Listed below are 10 crystals that contain oxygen together with their band gap and volume per atom, as calculated with PBEsol in VASP 6.6.1. The mean atomic mass is included for reference. It comes from the formula, not from the calculations.

| crystal | band gap (eV) | mean atomic mass (u) | volume per atom (Å³) |
|---|---|---|---|
| HfNb2Pb3O9 (Cmmm) | 0.0 | 75 | 13.4 |
| MgSb2O5 (Cmcm) | 0.0 | 43 | 14.0 |
| Hf2FeNiO6 (R3) | 0.0 | 57 | 11.2 |
| Mg2VO3 (Immm) | 1.1 | 25 | 9.3 |
| NaMnO2 (P2/c) | 1.3 | 27 | 10.6 |
| LiSnNO (Pca2_1) | 1.5 | 39 | 12.9 |
| CsAuO2 (Cmcm) | 1.6 | 90 | 24.1 |
| TiO2 (rutile) | 1.8 | 27 | 10.4 |
| BaCaZrHfO6 (Pm) | 3.5 | 54 | 13.9 |
| LaYHf2O7 (Imma) | 3.7 | 63 | 13.3 |

MgSb2O5 and BaCaZrHfO6 have almost equal volume per atom, 14.0 Å³ and 13.9 Å³, yet their band gap is quite different: 0.0 eV for the first and 3.5 eV for the second. Knowing the volume per atom of a crystal here tells us little about its band gap, since the two do not appear to be related in any clear way.